Using FLEUR with revPBE, band gaps were computed for 12 crystals of 5 elements, and these values make up the table below. These values were computed on structures relaxed beforehand with PBE. Unlike the other columns, the mean atomic mass comes from the chemical formula, not from the calculations.

```
crystal        structure  band gap (eV)  mean atomic mass (u)
ScAlGaInO6            R3           3.24                 35.25
BaSrHfTiO6         F-43m           2.49                 54.73
SrMgTaAlO6         F-43m           2.08                 41.59
ScAlGaInN4            Pm           1.96                 39.06
ZrTiSiSnO8           P-1           1.70                 34.49
YScAlInN4           P2/m           1.54                 41.46
Cs2K2Ag2BiSb          Pm           1.02                111.31
Mn2Al2CoNiSi2      P-4m2           0.00                 42.20
Fe2CoNi2Pd2Pt       Pmmm           0.00                 86.99
LuYIr6B2C2         P-6m2           0.00                121.90
LuYIr6BC3          P-6m2           0.00                122.00
LuYIr6B3C          P-6m2           0.00                121.80
```

- Both YScAlInN4 and Mn2Al2CoNiSi2 have close values of mean atomic mass (41.46 u and 42.20 u), yet YScAlInN4 has a band gap of 1.54 eV and Mn2Al2CoNiSi2 one of 0.00 eV.
- Mean atomic mass and band gap tend to move in opposite directions here, a higher mean atomic mass mostly coming with a smaller band gap.
- BaSrHfTiO6 runs against this trend. Its mean atomic mass is higher than that of ZrTiSiSnO8 (54.73 u against 34.49 u), yet its band gap is larger (2.49 eV against 1.70 eV).
- Another exception appears with Cs2K2Ag2BiSb and Mn2Al2CoNiSi2: Cs2K2Ag2BiSb has the higher mean atomic mass (111.31 u against 42.20 u), yet its band gap is larger than that of Mn2Al2CoNiSi2 (1.02 eV against 0.00 eV).

Keep in mind that some of these crystals exist only on paper, and calculations like these do not tell us whether all of them can be made.